Below are 8 crystals that contain sulfur with their band gaps, as calculated using Quantum ESPRESSO with PBEsol. No calculation is behind the mean atomic mass. It is fixed by the formula.

| crystal | structure | mean atomic mass (u) | band gap (eV) |
|---|---|---|---|
| Mg2Ag4Ge2Te5S3 | P1 | 85.0 | 0.388 |
| CrAuS2 | R-3m | 78.3 | 0.455 |
| ZnSnS2 | P-4m2 | 62.1 | 0.000 |
| TiSnS4 | Imma | 49.1 | 0.000 |
| LiSbS2 | R-3m | 48.2 | 0.868 |
| Mg4CdS5 | I-4m2 | 37.0 | 2.579 |
| Ca6SeSO4 | P-3m1 | 34.6 | 0.993 |
| Al2CS | R-3m | 24.5 | 0.000 |

No clear relation between band gap and mean atomic mass shows up in this table.